## Crystals that contain iodine and their calculated formation energy and elastic constant C44

Listed below are the formation energy and elastic constant C44 of 9 crystals that contain iodine. The numbers come from calculations with LDA as the method and VASP as the code.

```
crystal,structure,formation energy (eV/atom),C44 (GPa)
Mg2AsI,P3m1,-0.7097,5
MgCdPI,P3m1,-0.5172,2
Cs2ICl,R-3m,-1.9701,13
RbKIBr,R3m,-1.8680,14
Cs2SnPbI6,P4/m,-1.2665,5
Rb3ICl2,P-6m2,-1.9539,12
CsBa2PI2,P-6m2,-1.5907,16
Na3ICl2,P-6m2,-1.7458,5
CsKHI,P4mm,-0.9732,0
```

The formation energy and the elastic constant C44 move mostly in opposite directions: a higher formation energy usually goes with a lower elastic constant C44. CsBa2PI2 and Rb3ICl2 go against this tendency: CsBa2PI2 has the higher formation energy (-1.5907 eV/atom against -1.9539 eV/atom), yet its elastic constant C44 is higher, 16 GPa against 12 GPa. The highest elastic constant C44 in this set belongs to CsBa2PI2 (16 GPa) and the lowest to CsKHI (0 GPa).